## Calculated effective electron mass and minimum direct gap of crystals that contain germanium

We calculated the effective electron mass and minimum direct gap for 17 crystals that contain germanium with AM05 in SIESTA 5.4.2. The results are given in the table. All crystal structures had been relaxed beforehand with PBEsol. Only the mean atomic mass was independent of the calculations, being fixed by the formula of each crystal.

| crystal | structure | mean atomic mass (u) | electron mass (mₑ) | minimum direct gap (eV) |
|---|---|---|---|---|
| Si2GeO6 | C2 | 25.0 | 0.574 | 4.877 |
| Si5GeN8 | Pm | 23.2 | 0.507 | 4.130 |
| SiGeO4 | P2 | 27.5 | 0.528 | 4.070 |
| Mg2GeO4 | spinel | 26.5 | 0.312 | 3.172 |
| Si3Ge3N8 | R3 | 29.6 | 0.399 | 3.161 |
| GeS2 | I-42d | 45.6 | 0.848 | 2.685 |
| SiGeO4 | P-42_1m | 27.5 | 0.356 | 2.626 |
| HfSi2GeO8 | Imm2 | 36.3 | 0.372 | 2.512 |
| Ge2PNO | Cc | 41.2 | 0.266 | 2.186 |
| Zn2GeSn2O8 | C2/m | 43.8 | 0.275 | 1.726 |
| Hf2GeN4 | P2_1/m | 69.4 | 0.432 | 1.546 |
| MnGeO3 | R-3 | 35.1 | 0.322 | 1.200 |
| HfGeO4 | Pmmn | 52.5 | 0.267 | 1.085 |
| Si9Ge5 | R3m | 44.0 | 0.275 | 0.972 |
| SiGe3Sn2N8 | C2/m | 42.5 | 0.187 | 0.905 |
| SiGe | R3m | 50.4 | 0.257 | 0.745 |
| GeSn2N4 | P2_1/m | 52.3 | 0.132 | 0.600 |

When the crystals were compared by effective electron mass and by minimum direct gap, a larger effective electron mass was mostly matched by a larger minimum direct gap. One exception was Hf2GeN4. Its effective electron mass of 0.432 mₑ was larger than the 0.312 mₑ of Mg2GeO4, but its minimum direct gap of 1.546 eV was smaller than the 3.172 eV of Mg2GeO4. Of all entries, Si2GeO6 had the largest minimum direct gap (4.877 eV) and GeSn2N4 the smallest minimum direct gap (0.600 eV). We split the table into the 3 crystals that contain tin and the others. The mean minimum direct gap was 1.077 eV for the first group and 2.498 eV for the second.